For 10 crystals that contain germanium, the table gives effective electron mass and minimum direct gap. The values come from PBEsol calculations that I run in Quantum ESPRESSO 7.5. The mean atomic mass is not a calculated result. It follows from the formula alone.

```
crystal,structure,mean atomic mass (u),electron mass (mₑ),minimum direct gap (eV)
SiGe2PbO8,Cmmm,42.4,0.19,0.704
Si8GeSnC10,Pm,26.8,0.33,1.015
TiGe3O8,P-43m,32.8,0.44,1.169
Zr3Ge3N8,C2,43.1,0.60,1.514
Ge5SnN8,Pm,42.4,0.22,1.583
Hf2Ge3O10,C2/m,49.0,0.35,1.649
Zr3GeO8,Amm2,39.5,0.75,2.704
K2GePbO4,C2,52.8,1.35,2.998
GeF2,Pnma,36.9,0.97,3.943
Hf2SiGeO8,C2,48.8,0.69,4.654
```

The effective electron mass ranges from 0.19 mₑ for SiGe2PbO8 up to 1.35 mₑ for K2GePbO4. On the whole, the minimum direct gap rises with the effective electron mass: where the effective electron mass is larger, the minimum direct gap tends to be larger too. TiGe3O8 and Ge5SnN8 go against this: TiGe3O8 has the larger effective electron mass (0.44 mₑ against 0.22 mₑ), yet its minimum direct gap is smaller, 1.169 eV against 1.583 eV.